Density of states near the Fermi level, lattice parameter a and lattice parameter b of crystals of space group Immm that contain nitrogen

For this exercise I calculated the density of states near the Fermi level, lattice parameter a and lattice parameter b of 12 crystals of space group Immm that contain nitrogen with PBEsol, running Quantum ESPRESSO, and collected the results in the table below. The mean atomic mass in the table is not a result of the calculations. It follows from the formula alone.

```json
[
  {"crystal": "Zr4HfN5", "DOS within 0.2 eV of the Fermi level (states/eV per atom)": 0.302, "mean atomic mass (u)": 61.34, "a (Å)": 3.21, "b (Å)": 4.5386},
  {"crystal": "Hf2NbCN2", "DOS within 0.2 eV of the Fermi level (states/eV per atom)": 0.310, "mean atomic mass (u)": 81.65, "a (Å)": 3.18, "b (Å)": 4.4502},
  {"crystal": "TaNb2CN2", "DOS within 0.2 eV of the Fermi level (states/eV per atom)": 0.425, "mean atomic mass (u)": 67.80, "a (Å)": 3.12, "b (Å)": 4.3966},
  {"crystal": "Nb3CN2", "DOS within 0.2 eV of the Fermi level (states/eV per atom)": 0.412, "mean atomic mass (u)": 53.12, "a (Å)": 3.11, "b (Å)": 4.3891},
  {"crystal": "TaNb2N3", "DOS within 0.2 eV of the Fermi level (states/eV per atom)": 0.441, "mean atomic mass (u)": 68.13, "a (Å)": 3.10, "b (Å)": 4.3775},
  {"crystal": "HfTi2N3", "DOS within 0.2 eV of the Fermi level (states/eV per atom)": 0.393, "mean atomic mass (u)": 52.71, "a (Å)": 3.06, "b (Å)": 4.3206},
  {"crystal": "HfTi4N5", "DOS within 0.2 eV of the Fermi level (states/eV per atom)": 0.393, "mean atomic mass (u)": 44.00, "a (Å)": 3.02, "b (Å)": 4.2788},
  {"crystal": "NbCr2N3", "DOS within 0.2 eV of the Fermi level (states/eV per atom)": 0.343, "mean atomic mass (u)": 39.82, "a (Å)": 3.01, "b (Å)": 4.1924},
  {"crystal": "Ti2NbN3", "DOS within 0.2 eV of the Fermi level (states/eV per atom)": 0.403, "mean atomic mass (u)": 38.44, "a (Å)": 3.01, "b (Å)": 4.2700},
  {"crystal": "Ti4VCN4", "DOS within 0.2 eV of the Fermi level (states/eV per atom)": 0.451, "mean atomic mass (u)": 31.04, "a (Å)": 2.96, "b (Å)": 4.1829},
  {"crystal": "Ti2MoN3", "DOS within 0.2 eV of the Fermi level (states/eV per atom)": 0.449, "mean atomic mass (u)": 38.95, "a (Å)": 2.96, "b (Å)": 4.2272},
  {"crystal": "Ti4VN5", "DOS within 0.2 eV of the Fermi level (states/eV per atom)": 0.499, "mean atomic mass (u)": 31.24, "a (Å)": 2.95, "b (Å)": 4.1810}
]
```

A larger lattice parameter a tends to come with a larger lattice parameter b here, although the pattern is not strict. There are exceptions, such as NbCr2N3 and Ti2MoN3: NbCr2N3 has the larger lattice parameter a (3.01 Å against 2.96 Å), yet its lattice parameter b is smaller (4.1924 Å against 4.2272 Å). I split the table into the 6 crystals that contain titanium and the remaining ones. Their mean lattice parameters a are 2.99 Å and 3.12 Å.